### Computed values of maximum atomic spin moment and mean nearest-neighbour distance for crystals that contain cobalt

Listed in the table are the maximum atomic spin moment and mean nearest-neighbour distance of 10 crystals that contain cobalt, computed with WC using the SIESTA 5.4.2 code. Not every crystal in this list is necessarily one that can be made. Calculations of this kind cannot settle that question, and some of the crystals exist only on paper.

```json
[
  {"crystal": "AlFe2Co3 (P-3m1)", "max. spin moment of an atom (μB)": 2.76, "mean nearest-neighbour distance (Å)": 2.432},
  {"crystal": "Zn4CdCoO6 (R3)", "max. spin moment of an atom (μB)": 2.59, "mean nearest-neighbour distance (Å)": 1.972},
  {"crystal": "Ba2CoNiO5 (P4/mmm)", "max. spin moment of an atom (μB)": 2.39, "mean nearest-neighbour distance (Å)": 2.071},
  {"crystal": "CoCu2SnS4 (Fmm2)", "max. spin moment of an atom (μB)": 1.95, "mean nearest-neighbour distance (Å)": 2.264},
  {"crystal": "CoPd (P4/mmm)", "max. spin moment of an atom (μB)": 1.89, "mean nearest-neighbour distance (Å)": 2.617},
  {"crystal": "MnFeCoNi (Pmmm)", "max. spin moment of an atom (μB)": 1.82, "mean nearest-neighbour distance (Å)": 2.453},
  {"crystal": "CaCoO2 (P4/mmm)", "max. spin moment of an atom (μB)": 1.76, "mean nearest-neighbour distance (Å)": 2.031},
  {"crystal": "CoCu (C2)", "max. spin moment of an atom (μB)": 1.64, "mean nearest-neighbour distance (Å)": 2.439},
  {"crystal": "FeCoB2 (Pmc2_1)", "max. spin moment of an atom (μB)": 1.10, "mean nearest-neighbour distance (Å)": 1.962},
  {"crystal": "Co3Ge2S2 (R-3m)", "max. spin moment of an atom (μB)": 0.11, "mean nearest-neighbour distance (Å)": 2.256}
]
```

CoPd stands out with the largest mean nearest-neighbour distance in the table (2.617 Å), while the smallest mean nearest-neighbour distance belongs to FeCoB2 (1.962 Å). There is no obvious tendency connecting maximum atomic spin moment and mean nearest-neighbour distance in this table, so one cannot be used to guess the other.